Elastic constant C12, elastic constant C11 and maximum zone-centre phonon frequency without LO shift for a set of crystals that contain magnesium

In this example we computed the elastic constant C12, elastic constant C11 and maximum zone-centre phonon frequency without LO shift of 18 crystals that contain magnesium. Every calculation used MACE-MPA-0 and was run in MACE.

| crystal | structure | C12 (GPa) | C11 (GPa) | max. phonon at Γ, no LO shift (cm⁻¹) |
|---|---|---|---|---|
| Mg4SiSnO8 | F-43m | 118 | 238.15 | 755.0 |
| Mg4CuO5 | I4/m | 114 | 241.69 | 475.2 |
| MgRh4O8 | R3m | 108 | 174.33 | 532.2 |
| MgAl2PbO6 | P4/mmm | 106 | 214.97 | 705.2 |
| Mg2SiO4 | spinel | 99 | 285.51 | 770.0 |
| Mg3GaAu3Sb | R3m | 92 | 49.94 | 280.4 |
| Mg2Co3Pd3C2 | P-4m2 | 88 | 241.79 | 481.7 |
| Mg2ZnPt3 | R-3m | 81 | 203.15 | 296.2 |
| Mg3Ni3P4 | P-43m | 77 | 125.46 | 334.4 |
| MgZn4O8 | F-43m | 64 | 71.99 | 513.0 |
| BaMgPCl | P4/nmm | 64 | 52.87 | 337.0 |
| Mg2InCuS4 | I-42m | 51 | 76.32 | 330.8 |
| Lu2MgGa | Heusler | 45 | 78.00 | 199.3 |
| Mg7Hf | Fm-3m | 37 | 53.70 | 236.3 |
| BaMgAsCl | P4/nmm | 36 | 40.39 | 302.7 |
| MgHgTe2 | P3m1 | 30 | 55.29 | 224.5 |
| CaMg4Ta | P-6m2 | 27 | 75.32 | 318.1 |
| Mg4CdTe5 | R3m | 27 | 53.23 | 249.0 |

Looking down the maximum zone-centre phonon frequency without LO shift column, we found the largest value for Mg2SiO4 (770.0 cm⁻¹) and the smallest for Lu2MgGa (199.3 cm⁻¹). The elastic constant C12 and the maximum zone-centre phonon frequency without LO shift tended to move together. Crystals whose elastic constant C12 was higher mostly had a maximum zone-centre phonon frequency without LO shift that was higher. The trend breaks for Mg3GaAu3Sb and MgZn4O8. Although the elastic constant C12 of Mg3GaAu3Sb is higher (92 GPa, compared with 64 GPa for MgZn4O8), the maximum zone-centre phonon frequency without LO shift of Mg3GaAu3Sb is lower (280.4 cm⁻¹, compared with 513.0 cm⁻¹).